Numerical experiment: Young's modulus and bulk modulus of crystals of three elements

The following table gives the Young's modulus and bulk modulus of 10 crystals of three elements. The values are results of PET-OMAD-S calculations carried out in UPET 0.3.1.

```
crystal           Young's modulus (GPa)  bulk modulus (GPa)
Mg3SbP (Cmme)                     53.00                  46
Al2SbAs (Pmc2_1)                  77.43                  58
La4PS3 (Pm-3m)                    82.86                  95
TaNbC2 (R3m)                     174.91                 220
ZrSiO4 (Cmmm)                    320.29                 244
Al4RuOs (Cmmm)                   275.63                 175
BaWO4 (I4_1/a)                    64.72                  60
TiAl2Ru (F-43m)                  122.06                 154
ScNb3Re2 (Imm2)                  161.66                 188
ScTi6W (P-6m2)                   107.24                 120
```

The Young's modulus ranges from 53.00 GPa for Mg3SbP to 320.29 GPa for ZrSiO4. Sorting the table by bulk modulus shows the Young's modulus increasing for the most part. TaNbC2 and Al4RuOs do not fit the pattern. With 220 GPa, TaNbC2 has a higher bulk modulus than Al4RuOs with 175 GPa, yet the Young's modulus of TaNbC2 (174.91 GPa) is lower than that of Al4RuOs (275.63 GPa).